# Results for crystals that contain nickel: volume per atom and maximum atomic spin moment

For 15 crystals that contain nickel, the volume per atom and maximum atomic spin moment come from calculations with PBE+U in VASP. The table collects them. The mean atomic mass column is not computed. It is fixed by the chemical formula.

```json
[
  {"crystal": "CsNi2F6", "structure": "Fd-3m", "volume per atom (Å³)": 15.20, "mean atomic mass (u)": 40, "max. spin moment of an atom (μB)": 1.6},
  {"crystal": "Rb2Ni3CuF12", "structure": "R-3m", "volume per atom (Å³)": 14.91, "mean atomic mass (u)": 35, "max. spin moment of an atom (μB)": 1.7},
  {"crystal": "Ca2NiAsO6", "structure": "I4/m", "volume per atom (Å³)": 11.16, "mean atomic mass (u)": 31, "max. spin moment of an atom (μB)": 1.7},
  {"crystal": "Na2Zn2Ni4O7", "structure": "P4_2nm", "volume per atom (Å³)": 11.88, "mean atomic mass (u)": 35, "max. spin moment of an atom (μB)": 1.8},
  {"crystal": "NiAg2Si2O6", "structure": "Fdd2", "volume per atom (Å³)": 13.91, "mean atomic mass (u)": 39, "max. spin moment of an atom (μB)": 1.8},
  {"crystal": "NiAg2Mo2O8", "structure": "P-1", "volume per atom (Å³)": 14.30, "mean atomic mass (u)": 46, "max. spin moment of an atom (μB)": 1.8},
  {"crystal": "RbKNi2F6", "structure": "P4/mmm", "volume per atom (Å³)": 13.73, "mean atomic mass (u)": 36, "max. spin moment of an atom (μB)": 1.8},
  {"crystal": "NaSrNi2F7", "structure": "Imma", "volume per atom (Å³)": 13.45, "mean atomic mass (u)": 33, "max. spin moment of an atom (μB)": 1.8},
  {"crystal": "Cr3Ni9O16", "structure": "P-4m2", "volume per atom (Å³)": 10.29, "mean atomic mass (u)": 34, "max. spin moment of an atom (μB)": 2.0},
  {"crystal": "CrAlNiO4", "structure": "Imma", "volume per atom (Å³)": 10.25, "mean atomic mass (u)": 29, "max. spin moment of an atom (μB)": 2.9},
  {"crystal": "MnCoNiO4", "structure": "Imma", "volume per atom (Å³)": 10.51, "mean atomic mass (u)": 34, "max. spin moment of an atom (μB)": 3.2},
  {"crystal": "Mn2Ni3O7", "structure": "Cmc2_1", "volume per atom (Å³)": 10.96, "mean atomic mass (u)": 33, "max. spin moment of an atom (μB)": 3.4},
  {"crystal": "Li2FeNiF7", "structure": "Imma", "volume per atom (Å³)": 11.99, "mean atomic mass (u)": 24, "max. spin moment of an atom (μB)": 4.4},
  {"crystal": "EuNi3C", "structure": "Imma", "volume per atom (Å³)": 14.01, "mean atomic mass (u)": 68, "max. spin moment of an atom (μB)": 6.7},
  {"crystal": "GdNi9Si4", "structure": "I4/mcm", "volume per atom (Å³)": 12.32, "mean atomic mass (u)": 57, "max. spin moment of an atom (μB)": 6.9}
]
```

The volume per atom is largest for CsNi2F6 (15.20 Å³) and smallest for CrAlNiO4 (10.25 Å³). As a tendency, the volume per atom is larger in crystals whose mean atomic mass is higher.

GdNi9Si4 and Rb2Ni3CuF12 break the tendency. With 57 u, GdNi9Si4 has a higher mean atomic mass than Rb2Ni3CuF12, which has 35 u. Yet the volume per atom of GdNi9Si4, 12.32 Å³, is smaller than that of Rb2Ni3CuF12, 14.91 Å³. Cr3Ni9O16 and Li2FeNiF7 also break the trend. Cr3Ni9O16 has the higher mean atomic mass (34 u against 24 u), but its volume per atom is smaller (10.29 Å³ against 11.99 Å³). Of the crystals in the table, 8 contain oxygen. They average 11.66 Å³ in volume per atom. The remaining crystals average 13.66 Å³.